Point defects in crystals that contain arsenic: gap between filled and empty levels and maximum atomic spin moment

For 8 point defects in crystals that contain arsenic, the gap between filled and empty levels and maximum atomic spin moment given here were calculated with r2SCAN, using VASP. The crystal structures had been relaxed with PBE before these calculations were performed.

\begin{tabular}{lrrrr}
\hline
crystal & crystal structure & defect & gap between filled and empty levels (eV) & max. spin moment of an atom (μB) \\
\hline
AsH4F & P6\_3mc & O-doped, cell of 36 atoms & 2.25 & 0.429 \\
Cs3As5O9 & P31m & As vacancy (site 2 of 2), cell of 33 atoms & 0.91 & 0.500 \\
Ge2AsP & – & 11.1\% Si, sheet & 0.79 & 0.231 \\
Y4AsClO4 & P2/m & Y vacancy (site 2 of 2), cell of 29 atoms & 0.62 & 0.205 \\
CoAs3 & Im-3 & Co interstitial, cell of 33 atoms & 0.04 & 0.836 \\
Al3InAs2P2 & Pm & Sn-doped, +2.4\% biaxial strain in the (001) plane, cell of 32 atoms & 0.00 & 0.203 \\
LiAsO3 & R-3 & 12.5\% Sn & 0.00 & 0.088 \\
Tl2SnAs2S6 & P-3 & Tl vacancy, cell of 32 atoms & 0.00 & 0.060 \\
\hline
\end{tabular}

Taken as a whole, the data suggest that a larger gap between filled and empty levels is usually accompanied by a larger maximum atomic spin moment. One departure from this pattern concerns O-doped AsH4F and the Co interstitial in CoAs3. The gap between filled and empty levels of O-doped AsH4F is larger (2.25 eV against 0.04 eV), while its maximum atomic spin moment is smaller (0.429 μB against 0.836 μB).